**Computed mean nearest-neighbour distance and density for a set of crystals of space group R3m that contain nitrogen**

Calculations with PBE+D3 in CP2K yielded the mean nearest-neighbour distance and density of 11 crystals of space group R3m that contain nitrogen, which are listed below. The mean atomic mass listed in the table follows from the composition and requires no calculation.

\begin{tabular}{lrrr}
\hline
crystal & mean nearest-neighbour distance (Å) & density (g/cm³) & mean atomic mass (u) \\
\hline
In2SbN & 2.37 & 6.18 & 91.4 \\
AlGa6As4N3 & 2.18 & 5.18 & 56.2 \\
AlIn3SbN3 & 2.12 & 6.01 & 66.9 \\
ZnSnN2 & 2.07 & 6.24 & 53.0 \\
Zn2NCl & 2.06 & 4.43 & 45.1 \\
Al4PN3 & 1.95 & 3.02 & 22.6 \\
Al6GaN7 & 1.90 & 3.67 & 23.5 \\
ZnGeN2 & 1.89 & 5.78 & 41.5 \\
CdSiN2 & 1.84 & 5.66 & 42.1 \\
CuCSN & 1.48 & 2.97 & 30.4 \\
CuCNO & 1.36 & 3.48 & 26.4 \\
\hline
\end{tabular}

The mean nearest-neighbour distance is largest for In2SbN (2.37 Å) and smallest for CuCNO (1.36 Å). The mean atomic mass tends to be higher where the mean nearest-neighbour distance is larger, although the trend is not strict. Not all crystals follow this pattern. The mean nearest-neighbour distance is larger for Al4PN3 (1.95 Å) than for CdSiN2 (1.84 Å), whereas the mean atomic mass of Al4PN3 (22.6 u) is lower than that of CdSiN2 (42.1 u). Al6GaN7 and CuCSN likewise do not follow the tendency. With 1.90 Å, the mean nearest-neighbour distance of Al6GaN7 is larger than the 1.48 Å of CuCSN, but its mean atomic mass (23.5 u) is lower than that of CuCSN (30.4 u).